### Young's modulus, mean nearest-neighbour distance and density computed for crystals of space group P4/mmm

We calculated the Young's modulus, mean nearest-neighbour distance and density of 6 crystals of space group P4/mmm with PET-OMat-S, using UPET, and the results are collected in the following table.

| crystal | Young's modulus (GPa) | mean nearest-neighbour distance (Å) | density (g/cm³) |
|---|---|---|---|
| W2SiN | 149 | 2.352 | 12.9 |
| Ge2SeS | 88 | 2.781 | 4.9 |
| La6AlPb | 46 | 3.524 | 6.9 |
| Mg4SiGe | 104 | 2.762 | 2.5 |
| MnCo | 290 | 2.466 | 8.9 |
| Mn5Mo3 | 158 | 2.551 | 8.9 |

Crystals with a larger mean nearest-neighbour distance tend to have a lower Young's modulus. An exception is MnCo: its mean nearest-neighbour distance (2.466 Å) is larger than that of W2SiN (2.352 Å), yet its Young's modulus (290 GPa) is higher than that of W2SiN (149 GPa). The Young's modulus ranges from 46 GPa for La6AlPb to 290 GPa for MnCo.